Below are 8 films that contain sulfur. For each one the table gives the ionisation energy, band gap and surface energy, as calculated with r2SCAN in GPAW 26.7.0.

```
crystal	crystal structure	film	ionisation energy (eV)	band gap (eV)	surface energy (J/m²)
Ba2Li2CS(11-20)	P-6m2	6.2 Å	2.4	0.356	0.541
KBiS2(11-20)	R-3m	6.2 Å	4.3	0.968	0.580
Zn3TeSeS(100)	Imm2	4.0 Å	5.5	2.372	0.309
CuAgS(010)	Pnma	7.9 Å	5.6	1.803	0.304
Zn2CdSeS2(100)	I-4m2	4.0 Å	6.0	2.637	0.380
BaAg2SnS4(010)	I222	3.6 Å	6.0	2.381	0.286
BiSI(010)	Pnma	8.3 Å	6.3	2.408	0.254
HfTiS4(010)	Pc	6.2 Å	6.9	1.512	0.242
```

In most cases, the crystals with a higher surface energy show a lower ionisation energy. Exceptions exist. For Zn2CdSeS2(100), the surface energy is 0.380 J/m² and the ionisation energy 6.0 eV, for CuAgS(010) they are 0.304 J/m² and 5.6 eV, so the surface energy of Zn2CdSeS2(100) is higher while its ionisation energy is higher. The table spans surface energy values from 0.242 J/m² for HfTiS4(010) up to 0.580 J/m² for KBiS2(11-20).